Crystals that contain arsenic and their calculated volume per atom and density

The following table reports calculated volume per atom and density for 11 crystals that contain arsenic. The calculations were made with CHGNet 0.3.0+D3(BJ), and the chgnet package was used throughout. Unlike the other columns, the mean atomic mass requires no calculation, being fixed by the formula.

```
crystal        structure  volume per atom (Å³)  density (g/cm³)  mean atomic mass (u)
Ga3InSb2As2           Pm                26.774              5.6                 89.67
In2AsP            Pmn2_1                26.736              5.2                 83.88
Ga3AsP2             P3m1                20.889              4.6                 57.67
Ga4AsP3             Amm2                20.667              4.5                 55.84
As2O3              Fd-3m                15.661              4.2                 39.57
Al4GaAs5            Imm2                22.523              4.1                 55.23
Al4SbAs3           P-43m                23.781              4.0                 56.81
Al2GaAs2P           P3m1                21.630              3.9                 50.75
AlAs         zinc blende                22.524              3.8                 50.95
Al2GaAsP2           Imm2                20.864              3.5                 43.43
Al2GaAsP2           P3m1                20.931              3.4                 43.43
```

The mean atomic mass generally increases with the volume per atom. Where the volume per atom is larger, the mean atomic mass is for the most part higher too. The tendency does not hold for AlAs and Ga3AsP2. With a volume per atom of 22.524 Å³, AlAs lies above Ga3AsP2 at 20.889 Å³, yet the mean atomic mass of AlAs is lower, with 50.95 u against 57.67 u. The values of volume per atom lie between 15.661 Å³, found for As2O3, and 26.774 Å³, found for Ga3InSb2As2.

Whether each of these crystals can actually be prepared is not established by such calculations. Some are known only as theoretical structures.